Calculated lattice parameter a and density of crystals of space group F-43m

For 16 crystals of space group F-43m, the lattice parameter a and density were computed with PET-OMAD-S+D3(BJ). The program used was UPET 0.3.1. The table summarises the results. Only the mean atomic mass is not a calculated quantity here, as it follows from the formula.

```
crystal      mean atomic mass (u)   a (Å)  density (g/cm³)
CsKNiF6                      38.3   8.421            3.834
KLaMgMoO6                    39.4   7.844            5.427
KLaMgTeO6                    42.6   7.935            5.662
CsKPdF6                      43.6   8.527            4.204
HfSiO4                       45.1   8.180            3.283
KLaMgWO6                     48.2   7.863            6.588
BaSrZnMoO6                   48.2   7.938            6.404
Ga8SbP7                      56.0  10.938            4.550
SrLiHfBiO6                   57.8   8.152            7.087
HfSnO4                       60.2   8.871            3.437
KSrHfBiO6                    61.0   8.200            7.351
Al2SbAs                      62.7  11.716            4.141
CsRbAgSbCl6                  66.1  10.411            3.888
Ga8Sb7P                      90.1  11.908            5.669
GaInSb2                     107.0  12.484            5.845
ReTeS                       115.3   9.885            9.514
```

Of the crystals in the table, GaInSb2 has the largest lattice parameter a, 12.484 Å, and KLaMgMoO6 has the smallest, 7.844 Å. When we compare mean atomic mass and lattice parameter a, we find that the two tend to rise together: a higher mean atomic mass mostly goes with a larger lattice parameter a. The trend does not hold for KLaMgWO6 and CsKNiF6. Although the mean atomic mass of KLaMgWO6 is higher (48.2 u compared with 38.3 u), its lattice parameter a of 7.863 Å is smaller than the 8.421 Å of CsKNiF6. If we separate the 5 crystals that contain antimony from the rest, we find an average lattice parameter a of 11.491 Å for this group and 8.347 Å for the remaining crystals.